This section records the defect formation energy and outward shift of the neighbours calculated for 7 point defects in crystals that contain germanium. All values came from PBE calculations carried out in Quantum ESPRESSO 7.5.

```
crystal    crystal structure                                               defect  defect formation energy (eV)  mean outward shift of neighbours (Å)
LaAuGe                P6_3mc                         La vacancy, cell of 23 atoms                          4.03                                -0.039
Si3Ge3N8                  R3  N vacancy (next to 2 Ge and 1 Si), cell of 27 atoms                          3.04                                -0.092
GeBi2Te4                   –           Te-on-Bi antisite, sheet, cell of 28 atoms                          1.32                                 0.110
PbGeO3                   R3c                  Ge-on-Pb antisite, cell of 30 atoms                          0.70                                -0.019
Si5Ge2C3                P3m1     Si-on-C antisite (site 1 of 3), cell of 30 atoms                          0.69                                 0.304
Zr2Ge2PCl               P4mm                   Cl-on-P antisite, cell of 24 atoms                         -0.09                                 0.106
ZrHfGe2O8                I-4    Zr-on-Ge antisite (site 2 of 2), cell of 24 atoms                         -4.76                                 0.183
```

Of the crystals in the table, the Si-on-C antisite in Si5Ge2C3 had the largest outward shift of the neighbours, at 0.304 Å, and the N vacancy in Si3Ge3N8 the smallest, at -0.092 Å. A smaller outward shift of the neighbours was usually found in the crystals whose defect formation energy was higher. This tendency did not hold for the La vacancy in LaAuGe and the N vacancy in Si3Ge3N8. Although the La vacancy in LaAuGe had the higher defect formation energy (4.03 eV against 3.04 eV), its outward shift of the neighbours of -0.039 Å was larger than the -0.092 Å of the N vacancy in Si3Ge3N8.

All defects were treated as neutral, and their energies referred to atoms exchanged with the pure elements.